## Calculated maximum gap near the Fermi level and outward shift of the neighbours of point defects in crystals that contain caesium

Below we give the maximum gap near the Fermi level and outward shift of the neighbours for 12 point defects in crystals that contain caesium, as calculated with PBE in GPAW.

| crystal | crystal structure | defect | max. gap near the Fermi level (eV) | mean outward shift of neighbours (Å) |
|---|---|---|---|---|
| CsRbGa2S4 | C2 | Rb vacancy, cell of 31 atoms | 3.05 | 0.14 |
| CsAuSe | Cmcm | Cs-on-Au antisite, cell of 24 atoms | 1.65 | 0.43 |
| CsI | CsCl type | Cs vacancy, cell of 31 atoms | 3.74 | 0.13 |
| Cs2PdCl4 | P4/mmm | Cl vacancy, cell of 27 atoms | 1.71 | 0.19 |
| Cs2InAgBr6 | Fm-3m | Cs vacancy, cell of 29 atoms | 0.49 | 0.07 |
| CsP4F13 | I-4 | F vacancy (site 3 of 4), cell of 35 atoms | 3.47 | 0.00 |
| CsCdF3 | cubic perovskite | F vacancy, cell of 34 atoms | 2.84 | 0.04 |
| CsK3Cl4 | Pm-3m | K-on-Cs antisite, cell of 32 atoms | 4.63 | -0.14 |
| CsH | CsCl type | Cs vacancy, cell of 31 atoms | 2.57 | 0.14 |
| Cs3RbCl4 | Cmmm | Cs-on-Rb antisite, cell of 32 atoms | 5.02 | 0.05 |
| Cs2CdHgF6 | Fm-3m | F vacancy, cell of 29 atoms | 1.29 | -0.02 |
| Cs2Na2TeS | P4mm | S vacancy, cell of 23 atoms | 1.34 | 0.07 |

The largest maximum gap near the Fermi level belongs to the Cs-on-Rb antisite in Cs3RbCl4 (5.02 eV) and the smallest maximum gap near the Fermi level to the Cs vacancy in Cs2InAgBr6 (0.49 eV). No systematic connection between maximum gap near the Fermi level and outward shift of the neighbours appears in these data.